### Calculated mean nearest-neighbour distance, elastic constant C12 and elastic constant C11 for crystals that contain niobium

The table below gives the mean nearest-neighbour distance, elastic constant C12 and elastic constant C11 of 14 crystals that contain niobium, calculated with SevenNet-0 in SevenNet.

```
crystal               structure  mean nearest-neighbour distance (Å)  C12 (GPa)  C11 (GPa)
NbSiC2                   P6_3mc                               1.9338     135.86        301
NbAlMoC                   P-6m2                               2.3241     137.98        239
Nb2W3                    I4/mmm                               2.7810     234.75        284
NbFe6Sn6                 P6/mmm                               2.7110      90.90        162
TiNbAl5Cu2Rh5              P4mm                               2.5853     147.38        180
TiNb3CN3                    R3m                               2.1806     222.99        413
Ba2NbSnO6                P4/mmm                               2.2529      57.27        223
Li2TaNbS6                    R3                               2.3548      30.54         60
CsNbSe3        cubic perovskite                               2.8224      36.59         98
Nb2Al5Cu2Rh5               P4mm                               2.5868     160.76        203
HfNbIn2Si2                P-3m1                               2.8038     165.42        134
TaNbV2O10                    P4                               1.7636      60.16        193
TiNbCr2C2                  P4mm                               1.9515     261.45        342
Nb2Cr2CN                   P4mm                               2.0426     273.06        342
```

The elastic constant C11 ranges from 60 GPa for Li2TaNbS6 up to 413 GPa for TiNb3CN3. As a rule, though not without exceptions, the crystals with a higher elastic constant C11 are also those with a higher elastic constant C12. One departure from the trend involves Ba2NbSnO6 and HfNbIn2Si2. The elastic constant C11 is 223 GPa for Ba2NbSnO6 and 134 GPa for HfNbIn2Si2, whereas the elastic constant C12 is 57.27 GPa and 165.42 GPa respectively, so the elastic constant C12 of Ba2NbSnO6 is lower despite its higher elastic constant C11. Among the crystals that contain carbon, 5 in all, the mean elastic constant C11 comes to 327 GPa, whereas the other entries give a mean of 171 GPa.